**Results for crystals of space group P3m1: c-axis phonon-limited resistivity at 300 K and elastic constant C33**

The following table holds the c-axis phonon-limited resistivity at 300 K and elastic constant C33 of 15 crystals of space group P3m1. Each value was obtained from a PBEsol calculation in the unnamed code.

```
crystal    c-axis phonon-limited resistivity at 300 K (μΩ cm)  C33 (GPa)
TiRuMo2N4                                              170.86      571.5
AlWMoC                                                  78.55      424.1
NbVN2                                                   77.06      498.0
ZrHf2WN4                                                67.67      462.7
TaMo2CN2                                                35.80      780.3
Ta2NbVC2                                                29.39      467.9
Al3CoRh                                                 22.64      305.3
TaNbC                                                   18.68      483.8
TaWMoAs3                                                17.84      397.8
ZrHfCN                                                  17.79      546.0
Zr2HfC2N                                                15.94      478.4
Ta3MoC2                                                 15.17      511.8
WMoSiC                                                  13.77      566.2
Zr2HfCN2                                                13.76      460.2
VMoC                                                     9.26      478.8
```

No clear trend links the elastic constant C33 to the c-axis phonon-limited resistivity at 300 K here. At 780.3 GPa, the elastic constant C33 of TaMo2CN2 is the highest in the table. At the other end stands Al3CoRh, with 305.3 GPa.